Crystals that contain gold compared by elastic constant C11, minimum optical phonon frequency and elastic constant C33

Using UPET with PET-OMAD-S, elastic constant C11, minimum optical phonon frequency and elastic constant C33 were calculated for 9 crystals that contain gold. The table gives the results.

```
crystal     structure  C11 (GPa)  min. optical phonon at Γ (cm⁻¹)  C33 (GPa)
GaAuTe2          R-3m      112.5                               61         97
Li4AlAu2Pb        R3m      106.8                               45        101
Al5AuW2        P4/mmm      233.2                               13        278
NiAu2O4        I4_1/a      279.6                              105        200
NaAu4Sb2         R-3m      102.5                               35         30
AlAgAu            R3m      123.9                               64        195
AuGe2SbTe5       P3m1       63.1                               25         78
HfCdAu2Sn2        R3m      132.1                               37        135
InCuAu2Sb        P3m1      121.5                               43        130
```

- Broadly, where the elastic constant C11 is higher, the elastic constant C33 is higher too.
- GaAuTe2 and Li4AlAu2Pb go against this: GaAuTe2 has the higher elastic constant C11 (112.5 GPa against 106.8 GPa), yet its elastic constant C33 is lower, 97 GPa against 101 GPa.
- At 279.6 GPa, the elastic constant C11 of NiAu2O4 is the highest in the set, while AuGe2SbTe5 sits at the bottom with 63.1 GPa.
- The 3 crystals that contain antimony have a mean elastic constant C11 of 95.7 GPa. The others average 164.7 GPa.